**Values of density of states near the Fermi level, formation energy and Fermi velocity in a set of crystals that contain magnesium**

The table lists the density of states near the Fermi level, formation energy and Fermi velocity of 8 crystals that contain magnesium, calculated with PBE in Quantum ESPRESSO 7.5. The listed mean atomic mass derives from composition alone, not from the calculations.

| crystal | DOS within 0.2 eV of the Fermi level (states/eV per atom) | mean atomic mass (u) | formation energy (eV/atom) | mean Fermi velocity (×10⁵ m/s) |
|---|---|---|---|---|
| MgSiSb2 (R-3m) | 0.6 | 73.98 | 0.0681 | 6.978 |
| MgIrAs2 (R3m) | 0.5 | 91.59 | 0.0060 | 4.741 |
| MgN2 (I4/mmm) | 0.5 | 17.44 | 0.2681 | 4.084 |
| MgNi2Sn (Heusler) | 0.5 | 65.10 | −0.2588 | 6.360 |
| MgPb3 (P-6m2) | 0.5 | 161.48 | −0.0123 | 10.698 |
| MgIn3 (I4/mmm) | 0.4 | 92.19 | −0.0416 | 12.207 |
| Mg2Zn (I4/mmm) | 0.3 | 38.00 | −0.0469 | 11.869 |
| MgZn (C2/m) | 0.3 | 44.84 | −0.0590 | 11.061 |

The Fermi velocity is usually lower where the density of states near the Fermi level is higher. Compared with MgN2, MgSiSb2 has a higher density of states near the Fermi level (0.6 states/eV per atom versus 0.5 states/eV per atom) and yet a higher Fermi velocity (6.978 ×10⁵ m/s versus 4.084 ×10⁵ m/s).